Surface energy and mean nearest-neighbour distance of films with (001) faces

For 9 films with (001) faces, the surface energy and mean nearest-neighbour distance below were calculated with MACE-MPA-0+D3(BJ) using MACE.

```
crystal       crystal structure    film  surface energy (J/m²)  mean nearest-neighbour distance (Å)
SiO2(001)              P4_12_12  15.8 Å                  2.083                                 1.61
GeO2(001)              P4_12_12  18.0 Å                  1.497                                 1.75
TiO2(001)              I4_1/amd   9.6 Å                  1.262                                 1.94
ZrO2(001)                P2_1/c   5.2 Å                  1.269                                 2.00
Sb2O3(001)                 Pccn   8.1 Å                  0.861                                 2.01
W2MoSi6(001)               C222  19.8 Å                  2.593                                 2.53
MgSe(001)             rock salt   8.2 Å                  0.601                                 2.65
AgCl(001)             rock salt   8.2 Å                  0.371                                 2.75
CdSb(001)                  Pbca   8.5 Å                  0.496                                 2.82
```

The surface energy mostly falls as the mean nearest-neighbour distance rises, being lower in crystals whose mean nearest-neighbour distance is larger. W2MoSi6(001) and TiO2(001) run against the tendency. W2MoSi6(001) has the larger mean nearest-neighbour distance, 2.53 Å against 1.94 Å, yet the higher surface energy, 2.593 J/m² against 1.262 J/m².